# Worked example: band gap on the k-point mesh and maximum atomic spin moment of crystals that contain oxygen

In this example, 14 crystals that contain oxygen are compared. Their band gap on the k-point mesh and maximum atomic spin moment were calculated with PBE+U, using VASP 6.6.1. Zero stands for any gap under 0.1 eV. The column of mean atomic mass was not produced by the calculations. It is simply worked out from the formula.

| crystal | structure | gap on the k-point mesh (eV) | mean atomic mass (u) | max. spin moment of an atom (μB) |
|---|---|---|---|---|
| Gd2CdSe2O2 | P4_2/nmc | 1.81 | 88 | 6.8 |
| Sr2GdTaO6 | P2_1/c | 3.75 | 61 | 6.8 |
| Gd2Ru2O7 | I4_1/amd | 0.00 | 57 | 6.8 |
| Sr3MnRuO7 | I4mm | 0.00 | 44 | 3.5 |
| VCu2AgO4 | C2/c | 1.06 | 44 | 0.0 |
| CdCo2O4 | spinel | 1.96 | 42 | 0.0 |
| VCrCdO4 | Cmcm | 0.26 | 40 | 3.7 |
| BaAl2Ni2O7 | P-1 | 1.23 | 35 | 2.1 |
| Mn6NiSnO12 | Cm | 0.00 | 35 | 4.0 |
| GaNi2PO6 | Cmcm | 1.78 | 31 | 1.8 |
| Ca2ScFe3O8 | P4/mmm | 1.96 | 30 | 4.2 |
| Ca4Cr6O13 | I-43m | 0.00 | 30 | 3.0 |
| CaV2O5 | Pmmn | 2.18 | 28 | 1.0 |
| CaCoCO4 | Ccc2 | 2.45 | 25 | 2.6 |

No clear relation between mean atomic mass and band gap on the k-point mesh can be seen in this table.